Films that contain molybdenum and their mean nearest-neighbour distance, work function and surface energy

We calculated the mean nearest-neighbour distance, work function and surface energy of 7 films that contain molybdenum with PBE in the unnamed code. The results are collected in the table below.

| crystal | crystal structure | film | mean nearest-neighbour distance (Å) | work function (eV) | surface energy (J/m²) |
|---|---|---|---|---|---|
| Na3WMo2O6(100) | C2/m | 5.1 Å | 2.0563 | 2.382 | 1.5 |
| MoN(10-10) | P6_3/mmc | 5.0 Å | 2.0773 | 4.433 | 1.8 |
| TaW2MoN4(11-20) | P3m1 | 5.8 Å | 2.0721 | 4.077 | 2.3 |
| Ru3Mo(0001) | P6_3/mmc | 12.9 Å | 2.5986 | 4.642 | 2.4 |
| NbMo2CN2(11-20) | P3m1 | 8.8 Å | 2.1061 | 4.275 | 2.5 |
| W5Mo(010) | Cmmm | 4.5 Å | 2.6149 | 4.566 | 3.0 |
| W3Mo(010) | Cmmm | 6.7 Å | 2.6884 | 4.789 | 3.2 |

When the crystals are compared by mean nearest-neighbour distance, those with a larger mean nearest-neighbour distance mostly also have a higher surface energy. Compare MoN(10-10) and TaW2MoN4(11-20). MoN(10-10) has the larger mean nearest-neighbour distance, 2.0773 Å against 2.0721 Å. Its surface energy, however, is lower: 1.8 J/m² against 2.3 J/m². Among these crystals, the surface energy ranges from 1.5 J/m² for Na3WMo2O6(100) to 3.2 J/m² for W3Mo(010).